Computed mean nearest-neighbour distance, minimum direct gap and density of selected crystals that contain phosphorus

We report calculated mean nearest-neighbour distance, minimum direct gap and density for 13 crystals that contain phosphorus. Calculations used AM05 in SIESTA.

\begin{tabular}{lrrr}
\hline
crystal & mean nearest-neighbour distance (Å) & minimum direct gap (eV) & density (g/cm³) \\
\hline
Na2PNO6 (Pm) & 1.57 & 2.91 & 2.17 \\
GaP (R-3m) & 2.30 & 1.23 & 4.05 \\
Al5AsP4 (R3m) & 2.39 & 2.30 & 2.61 \\
Al4AsP3 (Amm2) & 2.39 & 1.39 & 2.68 \\
Al3InP4 (Amm2) & 2.40 & 1.44 & 3.03 \\
GaInP2 (R3m) & 2.42 & 0.69 & 4.40 \\
AlIn2P3 (Imm2) & 2.44 & 1.44 & 4.04 \\
Ga3In5P8 (C2) & 2.45 & 0.61 & 4.67 \\
YGaP2 (P-4m2) & 2.49 & 0.35 & 3.61 \\
GaIn3AsP3 (Pmm2) & 2.52 & 0.45 & 4.79 \\
BaMg2P2 (P-3m1) & 2.77 & 1.77 & 3.30 \\
Ca3PCl3 (Pm-3m) & 2.82 & 1.77 & 2.38 \\
Ba3BiP (P-6m2) & 3.18 & 0.70 & 4.52 \\
\hline
\end{tabular}

- A higher density is mostly accompanied by a smaller minimum direct gap.
- For Ba3BiP and YGaP2 the trend does not hold: Ba3BiP has the higher density (4.52 g/cm³, 3.61 g/cm³ for YGaP2), and its minimum direct gap of 0.70 eV is larger than the 0.35 eV of YGaP2.
- BaMg2P2 and Al4AsP3 also depart from the trend. BaMg2P2 has the higher density (3.30 g/cm³ against 2.68 g/cm³), but its minimum direct gap is larger than that of Al4AsP3 (1.77 eV against 1.39 eV).
- The density of GaIn3AsP3, 4.79 g/cm³, is the maximum of the set. The minimum, 2.17 g/cm³, belongs to Na2PNO6.
- The density averages 4.30 g/cm³ over the 5 entries that contain gallium and 3.09 g/cm³ over all other entries.